Data memo: band gap and lattice parameter a of crystals of space group P-43m that contain tellurium

For each of 7 crystals of space group P-43m that contain tellurium, the band gap and lattice parameter a were calculated with PBE using VASP 6.6.1 and are given in the table below.

| crystal | band gap (eV) | a (Å) |
|---|---|---|
| Te4O | 0.0 | 4.98 |
| Be4Te3S | 1.9 | 5.47 |
| LaTe4 | 0.0 | 5.80 |
| HgTe | 0.0 | 6.15 |
| Bi4Te3 | 0.0 | 6.50 |
| Cd3HgTe4 | 0.2 | 6.63 |
| Cd3Te5 | 0.0 | 6.78 |

The extremes of lattice parameter a are 6.78 Å for Cd3Te5 and 4.98 Å for Te4O. The band gap does not follow the lattice parameter a in any clear way here.